Sheets that contain indium: calculated minimum direct gap and effective electron mass

Here are the minimum direct gap and effective electron mass I got for 6 sheets that contain indium. All values were calculated in SIESTA 5.4.2 with LDA. The structures were not relaxed in these runs, as that had already been done with PBE+D3(BJ).

| crystal | form | minimum direct gap (eV) | electron mass (mₑ) |
|---|---|---|---|
| InTe | 3 layers | 0.67 | 0.098 |
| In4TeSeS2 | 2 layers | 1.05 | 0.163 |
| GaIn3Se3S | 2 layers | 1.07 | 0.150 |
| In4Se3S | single layer | 1.73 | 0.187 |
| GaInS2 | single layer | 2.06 | 0.205 |
| Ga5InSe4S2 | single layer | 2.10 | 0.169 |

In terms of effective electron mass, GaInS2 was at the top with 0.205 mₑ and InTe at the bottom with 0.098 mₑ. Crystals with a larger effective electron mass mostly had a larger minimum direct gap as well. In4TeSeS2 and GaIn3Se3S did not fit this. The effective electron mass of In4TeSeS2 was larger (0.163 mₑ against 0.150 mₑ), but its minimum direct gap was smaller, 1.05 eV against 1.07 eV.